Listed below are the layer spacing, interlayer binding energy and mean nearest-neighbour distance of 6 sheets that contain antimony. None of the values is taken from experiment: each was calculated with PET-OMat-S+D3(BJ), with UPET used for the runs.

| crystal | form | layer spacing (Å) | binding energy of the two layers (J/m²) | mean nearest-neighbour distance (Å) |
|---|---|---|---|---|
| Sb2Te2Se | parallel, Se over a deeper Te | 9.7831 | 0.385 | 2.951 |
| BiSbTeSe2 | turned 180°, Se over Sb | 9.8403 | 0.337 | 2.903 |
| InSbTeSe2 | parallel, Te over Se | 10.3641 | 0.241 | 2.844 |
| NbSbC2 | turned 180°, Sb over Nb | 6.0579 | 1.100 | 2.113 |
| BiSbSe3 | turned 180°, Se over a deeper Se | 9.5738 | 0.359 | 2.859 |
| Sb2Se3 | turned 180°, Se over a deeper Se | 9.5634 | 0.356 | 2.831 |

At one end of the range lies InSbTeSe2, whose layer spacing of 10.3641 Å is the largest in the table. At the other end lies NbSbC2, with 6.0579 Å. If the crystals are compared pairwise, the one with the larger layer spacing mostly has the lower interlayer binding energy. If Sb2Te2Se is compared with Sb2Se3, the tendency is seen to be reversed. The layer spacing of Sb2Te2Se (9.7831 Å) is larger than that of Sb2Se3 (9.5634 Å), whereas its interlayer binding energy (0.385 J/m²) is higher than that of Sb2Se3 (0.356 J/m²). A mean layer spacing of 9.9958 Å is obtained for the 3 crystals that contain tellurium, and one of 8.3984 Å for the rest.